### Results for crystals of space group R-3m, net spin moment per atom outside the frozen 4f shells and formation energy

What follows is a table of net spin moment per atom outside the frozen 4f shells and formation energy for 11 crystals of space group R-3m, computed with PBE in VASP. Mean atomic masses are taken from the formulas rather than calculated.

\begin{tabular}{lrrr}
\hline
crystal & mean atomic mass (u) & net moment per atom, without frozen 4f (μB) & formation energy (eV/atom) \\
\hline
Nd2Fe6OsGe4 & 84.9 & 0.662 & 0.04 \\
DyNi12B6 & 49.0 & 0.000 & -0.39 \\
Sm2Al6NiGe4 & 62.4 & 0.000 & -0.47 \\
TbNi12B6 & 48.8 & 0.000 & -0.39 \\
Er2Al6NiSi4 & 51.3 & 0.000 & -0.41 \\
TmCo12B6 & 49.5 & 0.369 & -0.35 \\
Pr2Ni17B3 & 59.6 & 0.005 & -0.13 \\
Er3Mg2Cr13 & 68.1 & 0.006 & 0.34 \\
Dy2Al3Fe14 & 62.5 & 1.460 & -0.11 \\
Tm2Fe17C3 & 60.1 & 1.548 & -0.09 \\
Tm2Fe12Co5 & 68.6 & 1.888 & -0.05 \\
\hline
\end{tabular}

In general, a larger net spin moment per atom outside the frozen 4f shells comes with a higher formation energy in this table. Not every crystal follows the trend. For Dy2Al3Fe14 the net spin moment per atom outside the frozen 4f shells is 1.460 μB, larger than the 0.006 μB of Er3Mg2Cr13, and still its formation energy (-0.11 eV/atom) is lower than that of Er3Mg2Cr13 (0.34 eV/atom). Mean net spin moment per atom outside the frozen 4f shells: 1.389 μB for the 4 crystals that contain iron, 0.054 μB for all the others.